### Shear modulus, volume per atom and minimum optical phonon frequency of crystals that contain carbon, calculated values

The following table holds 8 crystals that contain carbon together with their shear modulus, volume per atom and minimum optical phonon frequency, all calculated by me with PET-MAD-S 1.6 in UPET.

| crystal | structure | shear modulus (GPa) | volume per atom (Å³) | min. optical phonon at Γ (cm⁻¹) |
|---|---|---|---|---|
| Zr2Ti2CN3 | R-3m | 163 | 11.057 | 135.3 |
| Ga13C2 | R-3m | 37 | 19.485 | 73.0 |
| Sn5C3 | Pmm2 | 46 | 19.551 | 58.9 |
| VW2CN2 | P3m1 | 182 | 9.815 | 103.4 |
| WMoC | R3m | 106 | 12.264 | 118.9 |
| Ti2MoCN2 | Imm2 | 131 | 9.876 | 107.4 |
| Nb4CN2 | I4/mmm | 101 | 12.266 | 68.1 |
| Si4Ge5Sn2C | Cm | 44 | 21.347 | 54.4 |

The minimum optical phonon frequency and the volume per atom tend to move in opposite directions: where the minimum optical phonon frequency is higher, the volume per atom is mostly smaller. I note an exception in Zr2Ti2CN3 and VW2CN2: Zr2Ti2CN3 has the higher minimum optical phonon frequency (135.3 cm⁻¹, against 103.4 cm⁻¹ for VW2CN2), while its volume per atom of 11.057 Å³ is larger than the 9.815 Å³ of VW2CN2.

I average the minimum optical phonon frequency separately: 103.6 cm⁻¹ for the 4 crystals that contain nitrogen, and 76.3 cm⁻¹ for the rest. Among these crystals, the minimum optical phonon frequency of Zr2Ti2CN3 is highest, at 135.3 cm⁻¹, while that of Si4Ge5Sn2C is lowest, at 54.4 cm⁻¹.